The table lists the mean nearest-neighbour distance and density of 7 crystals of space group Cmcm, calculated with rigid-ion Morse in LAMMPS. The formula alone fixes the mean atomic mass, so this column does not depend on the calculations.

| crystal | mean atomic mass (u) | mean nearest-neighbour distance (Å) | density (g/cm³) |
|---|---|---|---|
| MgTi2O5 | 25 | 1.89 | 3.564 |
| SrCaTi2O6 | 32 | 2.08 | 4.538 |
| Ba2ZrTiO6 | 51 | 2.18 | 6.156 |
| ZnSn2O5 | 48 | 1.99 | 6.170 |
| Sr3Sn2O7 | 51 | 2.16 | 5.896 |
| MgGeO3 | 29 | 1.93 | 5.123 |
| Li4TiO4 | 16 | 1.88 | 2.543 |

When we move to crystals whose mean nearest-neighbour distance is larger, the mean atomic mass mostly becomes higher too. SrCaTi2O6 runs against this tendency: its mean nearest-neighbour distance is larger than that of ZnSn2O5 (2.08 Å against 1.99 Å), yet its mean atomic mass is lower (32 u against 48 u).